The formation energy, density and volume per atom of crystals of space group P-6m2 that contain nitrogen

We calculated the formation energy, density and volume per atom of 14 crystals of space group P-6m2 that contain nitrogen. The calculations used MACE-MPA-0 and were run in MACE. The calculations do not give the mean atomic mass. It is derived from the formula of each crystal.

| crystal | formation energy (eV/atom) | mean atomic mass (u) | density (g/cm³) | volume per atom (Å³) |
|---|---|---|---|---|
| ZnSnN2 | 0.1869 | 53.0 | 6.709 | 13.12 |
| GaInN2 | 0.0381 | 53.1 | 6.506 | 13.56 |
| Ga3InN4 | -0.1010 | 47.5 | 6.324 | 12.47 |
| Nb3SiC2N2 | -0.3604 | 44.9 | 6.750 | 11.03 |
| ZrWN2 | -0.7723 | 75.8 | 11.378 | 11.06 |
| TiWN2 | -0.9244 | 64.9 | 11.024 | 9.78 |
| Nb4VN5 | -1.0153 | 49.3 | 7.766 | 10.53 |
| Ta3Nb5N8 | -1.0906 | 70.0 | 10.648 | 10.91 |
| HfTa5N6 | -1.2191 | 97.3 | 14.867 | 10.86 |
| TiTa2N3 | -1.2197 | 75.3 | 11.857 | 10.55 |
| Sc2GaN3 | -1.2982 | 33.6 | 4.367 | 12.78 |
| HfVN2 | -1.3301 | 64.4 | 10.505 | 10.17 |
| YNbN2 | -1.3401 | 52.5 | 6.987 | 12.47 |
| Zr3HfN4 | -1.7192 | 63.5 | 8.707 | 12.12 |

As a tendency, the mean atomic mass is higher in crystals whose density is higher. An exception to the trend: Nb4VN5 has a higher density than GaInN2 (7.766 g/cm³ against 6.506 g/cm³), but a lower mean atomic mass (49.3 u against 53.1 u).

Why is GaInN2 less dense than Nb4VN5? Its atoms are heavier, but they need more space. The volume per atom is 13.56 Å³ for GaInN2 and 10.53 Å³ for Nb4VN5. This explains the result. The 3 crystals that contain tantalum have a mean density of 12.457 g/cm³. The others have a mean of 7.911 g/cm³. The density ranges from 4.367 g/cm³ for Sc2GaN3 to 14.867 g/cm³ for HfTa5N6.